Let's start with the table. It has 9 crystals of 5 elements, and the Young's modulus, bulk modulus and volume per atom for each come from calculations with MACE-MPA-0 in MACE 0.3.16.

| crystal | Young's modulus (GPa) | bulk modulus (GPa) | volume per atom (Å³) |
|---|---|---|---|
| MnFeNiPdPt4 (Amm2) | 229.69 | 213.72 | 14.540 |
| Ba3ZrHfSnO9 (Amm2) | 218.55 | 145.21 | 14.969 |
| Ti4CoNi2IrSi4 (Pm) | 213.17 | 171.29 | 13.602 |
| ScTaNbAlO8 (P2) | 187.18 | 184.20 | 11.235 |
| Ti4TaNbAl9Mo (Pmmm) | 161.57 | 150.45 | 15.988 |
| CoNiPd2Si2Sn2 (Pm) | 78.91 | 103.59 | 16.047 |
| Gd2Bi4IClO8 (I4/mmm) | 78.37 | 70.10 | 18.470 |
| CdCu2SiTe3Se (Cm) | 50.29 | 47.30 | 27.539 |
| Na12CuAgAu2O8 (Amm2) | 41.02 | 37.17 | 18.266 |

There's a tendency here. Where the Young's modulus is higher, the bulk modulus is usually higher as well. Against the trend, Ba3ZrHfSnO9 has a higher Young's modulus than ScTaNbAlO8, 218.55 GPa against 187.18 GPa, and a bulk modulus that is lower, 145.21 GPa against 184.20 GPa.

Some of these crystals exist only on paper, and calculations like these cannot tell us which of them can be made.